We calculate the mean nearest-neighbour distance and band gap of 10 crystals that contain oxygen with rSCAN, using VASP, and collect the values in the table below.

```
crystal             mean nearest-neighbour distance (Å)  band gap (eV)
YHO2 (Pnma)                                       1.483          5.376
MgSiO3 (Cmcm)                                     1.840          6.043
BiSbO4 (Cmcm)                                     2.015          2.326
NaLiTa2O6 (Cmmm)                                  2.067          2.822
TiO2 (fluorite)                                   2.076          1.519
BaSrTi2O6 (P4mm)                                  2.092          2.191
KLiTa2O6 (Cmmm)                                   2.117          2.678
Sr2TiNbO6 (P4/mmm)                                2.135          0.000
La2SnPbO6 (R-3)                                   2.178          2.640
ZnCdO2 (P4/mmm)                                   2.265          0.000
```

The mean nearest-neighbour distance is largest for ZnCdO2, at 2.265 Å, and smallest for YHO2, at 1.483 Å. In most cases, a crystal with a larger band gap has a smaller mean nearest-neighbour distance.

An exception is La2SnPbO6: its band gap of 2.640 eV is larger than that of TiO2 (1.519 eV), while its mean nearest-neighbour distance of 2.178 Å is larger than that of TiO2 (2.076 Å). KLiTa2O6 and BiSbO4 form a further exception: KLiTa2O6 has the larger band gap (2.678 eV against 2.326 eV), yet its mean nearest-neighbour distance of 2.117 Å is larger than the 2.015 Å of BiSbO4.